This table gives the surface energy and mean nearest-neighbour distance of 14 films with (100) faces that contain aluminium as calculated with PET-MAD-S 1.6 in UPET 0.3.1.

<table>
<tr><th>crystal</th><th>crystal structure</th><th>film</th><th>surface energy (J/m²)</th><th>mean nearest-neighbour distance (Å)</th></tr>
<tr><td>AlIn6(100)</td><td>C2/m</td><td>5.8 Å</td><td>0.37</td><td>3.055</td></tr>
<tr><td>NaAlGe(100)</td><td>P4/nmm</td><td>4.2 Å</td><td>0.63</td><td>2.643</td></tr>
<tr><td>Al5As3P2(100)</td><td>I-4m2</td><td>4.0 Å</td><td>0.72</td><td>2.337</td></tr>
<tr><td>AlGaO3(100)</td><td>C2/m</td><td>11.7 Å</td><td>0.83</td><td>1.839</td></tr>
<tr><td>Al4GaAs2P3(100)</td><td>Imm2</td><td>7.9 Å</td><td>0.89</td><td>2.355</td></tr>
<tr><td>Al5As2P3(100)</td><td>Imm2</td><td>5.9 Å</td><td>0.96</td><td>2.356</td></tr>
<tr><td>AlAg(100)</td><td>P2/m</td><td>13.5 Å</td><td>1.05</td><td>2.699</td></tr>
<tr><td>Al2Cu(100)</td><td>C2/m</td><td>20.1 Å</td><td>1.06</td><td>2.596</td></tr>
<tr><td>Al4Cu3(100)</td><td>C2/m</td><td>13.1 Å</td><td>1.11</td><td>2.576</td></tr>
<tr><td>Al4CuPt(100)</td><td>I422</td><td>6.1 Å</td><td>1.55</td><td>2.470</td></tr>
<tr><td>Al2Pt(100)</td><td>I4/mcm</td><td>12.2 Å</td><td>1.63</td><td>2.558</td></tr>
<tr><td>InAlN2(100)</td><td>Pmn2_1</td><td>4.9 Å</td><td>1.79</td><td>1.893</td></tr>
<tr><td>TaAl3(100)</td><td>I4/mmm</td><td>7.7 Å</td><td>2.20</td><td>2.702</td></tr>
<tr><td>GaAlN2(100)</td><td>Pmn2_1</td><td>4.7 Å</td><td>2.27</td><td>1.833</td></tr>
</table>

In the surface energy column, the top value is found for GaAlN2(100) and the bottom value for AlIn6(100), 2.27 J/m² and 0.37 J/m² respectively. Sorting by surface energy does not put the mean nearest-neighbour distance values into any recognisable order.